# Point defects in crystals that contain chlorine: maximum shift of a host atom and defect formation energy

Here I have collected maximum shift of a host atom and defect formation energy for 6 point defects in crystals that contain chlorine. All values were calculated with PBEsol, using SIESTA 5.4.2.

| crystal | crystal structure | defect | max. shift of a host atom (Å) | defect formation energy (eV) |
|---|---|---|---|---|
| KAuCl4 | P2_1/c | K interstitial, cell of 25 atoms | 1.05 | −2.98 |
| PbCl2 | fluorite | Cu interstitial, cell of 25 atoms | 1.27 | 2.71 |
| Rb2WCl6 | Fm-3m | W vacancy, cell of 35 atoms | 0.47 | 3.25 |
| Na3BrCl2 | P-6m2 | Cu interstitial, cell of 25 atoms | 0.27 | 3.83 |
| Li5BrCl4 | Immm | Li vacancy (site 3 of 3), cell of 29 atoms | 0.11 | 4.56 |
| Ti2BrN2Cl | – | Ti vacancy (site 2 of 2), sheet, cell of 23 atoms | 0.16 | 11.57 |

Crystals with a larger maximum shift of a host atom tend to have a lower defect formation energy, though not in every case. Compare the Cu interstitial in PbCl2 and the K interstitial in KAuCl4: maximum shift of a host atom 1.27 Å and 1.05 Å, defect formation energy 2.71 eV and −2.98 eV. Here the crystal with the larger maximum shift of a host atom has the higher defect formation energy, against the trend. The 3 crystals that contain bromine have a mean maximum shift of a host atom of 0.18 Å, the others one of 0.93 Å. The maximum shift of a host atom is largest for the Cu interstitial in PbCl2, with 1.27 Å, and smallest for the Li vacancy in Li5BrCl4, with 0.11 Å. Here the defects carry no charge, and the energies assume that atoms are exchanged with the pure elements.